We look at the band gaps of 11 crystals that contain nitrogen. The numbers are calculated, not measured. The method is r2SCAN0, and the program is VASP. Before these calculations, all structures had been relaxed with LDA. The mean atomic mass is not a calculated result. It follows directly from the formula.

| crystal | structure | mean atomic mass (u) | band gap (eV) |
|---|---|---|---|
| Si2GeN4 | Pm | 26 | 6.55 |
| ScInN2 | R-3m | 47 | 4.17 |
| LiZnN | P4_2/mmc | 29 | 2.49 |
| ScGaN2 | R-3m | 36 | 3.68 |
| LiZnN | P4/nmm | 29 | 3.27 |
| LiZnN | half-Heusler | 29 | 3.17 |
| ScInN2 | P4/mmm | 47 | 2.79 |
| YScN2 | P4/mmm | 40 | 1.87 |
| HfSi4GeN8 | Pm | 34 | 5.32 |
| LiZnN | P-43m | 29 | 3.21 |
| HfSi2N4 | Pm | 42 | 4.58 |

There is no clear tendency linking the mean atomic mass to the band gap here. The 3 crystals that contain silicon have a mean band gap of 5.48 eV. The others have a mean of 3.08 eV. Si2GeN4 has the largest band gap here, 6.55 eV. YScN2 has the smallest, 1.87 eV.